## Table of formation energy, elastic constant C12 and Young's modulus for crystals that contain nickel

The table below gives the formation energy, elastic constant C12 and Young's modulus of 6 crystals that contain nickel, all calculated with PET-OMat-S in UPET.

```
crystal           structure  formation energy (eV/atom)  C12 (GPa)  Young's modulus (GPa)
Ni3Ru            Cu3Au type                        0.16     172.86                 227.15
GdNiSb         half-Heusler                       −0.88      38.39                 134.87
CaGaNi2Si              I4mm                       −0.54      36.77                  79.88
NiAuS2                 R-3m                       −0.24      48.63                  72.95
Ni2AgAuPd2Sn2          P3m1                       −0.04      79.24                  43.96
NiAg2Sn                P3m1                        0.14      68.48                  40.61
```

No consistent connection between the Young's modulus and the formation energy can be seen among these crystals. The Young's modulus is highest for Ni3Ru and lowest for NiAg2Sn, the two values being 227.15 GPa and 40.61 GPa.